**Maximum shift of a host atom and outward shift of the neighbours of point defects in crystals that contain tellurium**

The table below lists the maximum shift of a host atom and outward shift of the neighbours of 16 point defects in crystals that contain tellurium. All values were calculated with PBE+D3(BJ) in VASP.

```
crystal,crystal structure,defect,max. shift of a host atom (Å),mean outward shift of neighbours (Å)
TiWTe2S2,P-6m2,"S-on-W antisite, cell of 24 atoms",0.29,0.153
Hf3Ti2Te4Se6,P3m1,"Hf vacancy (site 2 of 3), cell of 44 atoms",0.22,-0.061
NbWTe2Se2,P3m1,"Nb vacancy, cell of 23 atoms",0.16,-0.009
WMoTeSe3,P3m1,"Te-on-Se antisite (site 3 of 3), cell of 24 atoms",0.05,0.047
Sb2Te2Se,P1,"Te-on-Sb antisite (site 1 of 4), cell of 30 atoms",0.09,0.021
TiSnTe2S2,P3m1,"Te vacancy (next to 3 Sn), cell of 23 atoms",0.36,-0.200
In4TeSe2S,R3m,"In vacancy (site 3 of 4), cell of 31 atoms",1.32,-0.733
ZrTe2,CdI2 type,"Zr vacancy, cell of 26 atoms",1.04,-0.117
TiTaTe4,P-3m1,"Ta-on-Te antisite (next to 3 Ta), cell of 24 atoms",0.36,-0.331
NbTeSe,P-6m2,"Nb vacancy (next to 6 Te), cell of 23 atoms",0.08,-0.014
Sb2Te3,Pnma,"Sb vacancy (6-fold site), cell of 39 atoms",1.29,-0.242
In4Te2SeS,P3m1,"In-on-Se antisite, cell of 32 atoms",0.17,0.013
Pt3Te2Se3S,P3m1,"Se-on-Te antisite (site 2 of 2), cell of 36 atoms",0.09,-0.041
Pt4Te3Se4S,P3m1,"Pt vacancy (next to 6 Te), cell of 35 atoms",0.12,-0.100
Sb4Te5Se,P1,"Sb vacancy (site 3 of 4), cell of 29 atoms",0.19,-0.089
Bi2Sb2Te3Se3,C2/m,"Bi-on-Te antisite (3-fold site), cell of 30 atoms",0.11,-0.074
```

The outward shift of the neighbours was largest for the S-on-W antisite in TiWTe2S2, at 0.153 Å, and smallest for the In vacancy in In4TeSe2S, at −0.733 Å. A tendency was apparent for the maximum shift of a host atom to be smaller in crystals whose outward shift of the neighbours was larger.

This did not hold for the S-on-W antisite in TiWTe2S2 and the Se-on-Te antisite in Pt3Te2Se3S. The outward shift of the neighbours of the S-on-W antisite in TiWTe2S2, 0.153 Å, exceeded that of the Se-on-Te antisite in Pt3Te2Se3S, −0.041 Å, but the maximum shift of a host atom of the S-on-W antisite in TiWTe2S2 was larger, at 0.29 Å against 0.09 Å. Another exception involved the Hf vacancy in Hf3Ti2Te4Se6 and the Pt vacancy in Pt4Te3Se4S. Although the Hf vacancy in Hf3Ti2Te4Se6 had the larger outward shift of the neighbours, at −0.061 Å against −0.100 Å for the Pt vacancy in Pt4Te3Se4S, its maximum shift of a host atom of 0.22 Å was larger than the 0.12 Å found for the Pt vacancy in Pt4Te3Se4S. The 3 crystals that contain tungsten had a mean outward shift of the neighbours of 0.064 Å, against −0.151 Å for the others.